# Films that contain tin: surface energy and density of states near the Fermi level

The surface energy and density of states near the Fermi level in the following table were computed in VASP with PBEsol, for 18 films that contain tin.

| crystal | crystal structure | film | surface energy (J/m²) | DOS within 0.2 eV of the Fermi level (states/eV per atom) |
|---|---|---|---|---|
| FeSn(10-10) | P6/mmm | 7.5 Å | 1.39 | 0.941 |
| ZrTiSn2(100) | Pmn2_1 | 8.5 Å | 1.30 | 0.849 |
| InCuAgSn(11-20) | P3m1 | 4.3 Å | 0.81 | 0.722 |
| CoSn(10-10) | P6/mmm | 16.6 Å | 1.42 | 0.705 |
| CoPdSn2(10-10) | P-3m1 | 6.8 Å | 1.24 | 0.664 |
| MnSn2(101) | I4/mcm | 10.3 Å | 0.95 | 0.614 |
| CoCu3Sn4(10-10) | P-3m1 | 3.5 Å | 0.99 | 0.591 |
| Mg3Sn(0001) | P6_3/mmc | 5.2 Å | 0.60 | 0.549 |
| Zn2Ni3Sn2(001) | C2/m | 9.4 Å | 1.32 | 0.548 |
| CuAu3Sn4(10-10) | P-3m1 | 3.7 Å | 0.64 | 0.478 |
| NiCu2Sn(010) | P2_1/m | 8.6 Å | 1.24 | 0.471 |
| SnTeSe(11-20) | P3m1 | 10.3 Å | 0.38 | 0.451 |
| PdPtSn8(100) | C222 | 9.6 Å | 0.89 | 0.432 |
| Sn4As3(10-11) | R-3m | 10.6 Å | 0.59 | 0.412 |
| Cu2AuSn(001) | Cmcm | 6.6 Å | 0.99 | 0.384 |
| CuAg2Sn(010) | Pm | 16.0 Å | 0.82 | 0.313 |
| BaGa4Sn(11-20) | P3m1 | 7.1 Å | 0.53 | 0.254 |
| CdSnSe2(110) | P4/mmm | 8.7 Å | 0.31 | 0.137 |

Of all the crystals here, FeSn(10-10) has the highest density of states near the Fermi level (0.941 states/eV per atom), while CdSnSe2(110) has the lowest (0.137 states/eV per atom). As a rule, a higher density of states near the Fermi level goes with a higher surface energy in this table, with some exceptions. Compare InCuAgSn(11-20) and NiCu2Sn(010): the density of states near the Fermi level is higher for InCuAgSn(11-20) (0.722 states/eV per atom, against 0.471 states/eV per atom), but the surface energy is lower (0.81 J/m², against 1.24 J/m²).